## Calculated electron affinity, band gap and ionisation energy of films with (010) faces

For 10 films with (010) faces, electron affinity, band gap and ionisation energy were calculated with PBE+D3 using SIESTA. The results are given below. The geometries were taken from a previous relaxation with PBEsol.

```
crystal           crystal structure    film  electron affinity (eV)  band gap (eV)  ionisation energy (eV)
Rb2S(010)                      Pnma  10.1 Å                     0.4          1.947                    2.31
MgZn2Cd2Te5(010)               Imm2   4.5 Å                     2.9          2.424                    5.33
Na2Ag3Cl5(010)                 C2/m   7.9 Å                     2.9          2.202                    5.10
Al2GaInSb4(010)                  Cm   8.8 Å                     3.8          0.747                    4.57
MgGeN2(010)                  Pna2_1   6.6 Å                     3.1          2.101                    5.24
Si2GeN4(010)                 P2_1/m   4.4 Å                     5.1          0.675                    5.82
MgZn3SeS3(010)                   Cm   7.8 Å                     3.2          3.009                    6.21
SiO2(010)                        Cc   8.7 Å                     4.9          1.671                    6.55
LaBO3(010)                     Pnma   5.1 Å                     2.3          3.811                    6.07
AlIn2SbAs2(010)                Imm2   4.3 Å                     3.5          1.111                    4.60
```

The data show a tendency for electron affinity to decrease as band gap increases: entries with a larger band gap mostly have a smaller electron affinity. The tendency does not hold for MgZn3SeS3(010) compared with Rb2S(010). With band gap values of 3.009 eV and 1.947 eV, their electron affinities are 3.2 eV and 0.4 eV, so the electron affinity of MgZn3SeS3(010) is larger. Of all entries, LaBO3(010) shows the largest band gap (3.811 eV) and Si2GeN4(010) the smallest (0.675 eV).